## Surface energy and density of states near the Fermi level for a set of films with (010) faces

We report the surface energy and density of states near the Fermi level of 7 films with (010) faces, calculated at the PW91 level with SIESTA.

| crystal | crystal structure | film | surface energy (J/m²) | DOS within 0.2 eV of the Fermi level (states/eV per atom) |
|---|---|---|---|---|
| RuWO4(010) | Cmmm | 3.4 Å | 0.81 | 1.22 |
| AlMo3(010) | Immm | 4.4 Å | 2.42 | 1.17 |
| V3Ga(010) | Cmmm | 8.3 Å | 1.76 | 1.00 |
| CoAuSi2(010) | Pmn2_1 | 5.5 Å | 1.34 | 0.79 |
| NiIrGe2(010) | P2_1/m | 3.6 Å | 1.23 | 0.66 |
| YPt(010) | Pnma | 6.7 Å | 1.45 | 0.56 |
| PtIrSi2(010) | P2_1/m | 3.5 Å | 1.49 | 0.51 |

We find no clear connection between the density of states near the Fermi level and the surface energy in this set. In this set, the density of states near the Fermi level spans 0.51 states/eV per atom (PtIrSi2(010)) to 1.22 states/eV per atom (RuWO4(010)).